# Computed change in volume per atom and distance to the site's neighbours for point defects in crystals that contain silicon

The table below gives the change in volume per atom and distance to the site's neighbours for 14 point defects in crystals that contain silicon, all of them calculated with SevenNet-l3i5 in SevenNet.

```
crystal    crystal structure                                                               defect  change in volume (%)  mean distance to neighbours (Å)
Si3Ge3N8                  Pm                                            O-doped, cell of 28 atoms                   0.5                           1.8820
Si7GeC8                  R3m                                                              12.5% N                  -0.3                           1.9468
SiC                 wurtzite  B-doped, +1.5% biaxial strain in the (0001) plane, cell of 36 atoms                   0.3                           1.9952
Si3N4                   P31c                                           Sb-doped, cell of 28 atoms                   4.7                           2.0012
SiGe                    P3m1                                                              16.7% B                  -6.6                           2.1984
Ti2W2SiC3              P-3m1                                                             8.33% Nb                   0.3                           2.2447
TiSiN2O                   Cc                                                             16.7% Cl                   2.0                           2.3042
Ni2Si3              P6_3/mmc                                           Co-doped, cell of 30 atoms                  -0.1                           2.3384
Si9Ge                     Cm                                            P-doped, cell of 30 atoms                  -0.1                           2.4021
SiGe2Sn                 P3m1                                                              5.56% P                  -0.7                           2.5209
Si5Sn                   P3m1                                           Sb-doped, cell of 24 atoms                   2.5                           2.6061
Si2GeSn                 P3m1                                                             11.1% Mg                   0.1                           2.6144
Si                  I4_1/amd                                           As-doped, cell of 32 atoms                   1.0                           2.6351
WSi2                  I4/mmm                                                               25% Ga                   3.2                           2.6703
```

Knowing the distance to the site's neighbours of a crystal here gives no clear indication of its change in volume per atom. At 4.7 %, the change in volume per atom of Sb-doped Si3N4 is the largest in the table. The smallest change in volume per atom, -6.6 %, belongs to SiGe with 16.7% B. The mean change in volume per atom is -1.2 % among the 6 crystals that contain germanium and 1.7 % among those that do not.